**Maximum atomic spin moment and maximum gap near the Fermi level in a set of point defects in crystals that contain calcium**

The following table gives calculated values for the maximum atomic spin moment and maximum gap near the Fermi level of 6 point defects in crystals that contain calcium. All values come from PBEsol calculations performed in GPAW 26.7.0. The atomic positions and cell shapes had been optimized beforehand with PBE.

```json
[
  {"crystal": "CaPtB2O6", "crystal structure": "R-3", "defect": "12.5% Si", "max. spin moment of an atom (μB)": 0.580, "max. gap near the Fermi level (eV)": 1.625},
  {"crystal": "CaClF", "crystal structure": "Pmmn", "defect": "25% Se, +1.2% biaxial strain in the (100) plane", "max. spin moment of an atom (μB)": 0.343, "max. gap near the Fermi level (eV)": 3.751},
  {"crystal": "Ca2WMoO8", "crystal structure": "C2", "defect": "12.5% N", "max. spin moment of an atom (μB)": 0.247, "max. gap near the Fermi level (eV)": 2.196},
  {"crystal": "Rb2CaSnCl6", "crystal structure": "R3", "defect": "Ba-doped, cell of 30 atoms", "max. spin moment of an atom (μB)": 0.241, "max. gap near the Fermi level (eV)": 2.507},
  {"crystal": "Na2CaOF2", "crystal structure": "P4/mmm", "defect": "Na vacancy, cell of 23 atoms", "max. spin moment of an atom (μB)": 0.163, "max. gap near the Fermi level (eV)": 2.868},
  {"crystal": "CaF2", "crystal structure": "fluorite", "defect": "F vacancy, cell of 23 atoms", "max. spin moment of an atom (μB)": 0.027, "max. gap near the Fermi level (eV)": 5.261}
]
```

Among the crystals in the table, the F vacancy in CaF2 has the largest maximum gap near the Fermi level, at 5.261 eV, while CaPtB2O6 with 12.5% Si has the smallest, at 1.625 eV. As a rule, those crystals whose maximum gap near the Fermi level is larger have a maximum atomic spin moment that is smaller. Not every pair follows the trend. CaClF with 25% Se, whose maximum gap near the Fermi level is larger than that of Ba-doped Rb2CaSnCl6 (3.751 eV versus 2.507 eV), has a maximum atomic spin moment of 0.343 μB, which is larger than the 0.241 μB found for Ba-doped Rb2CaSnCl6.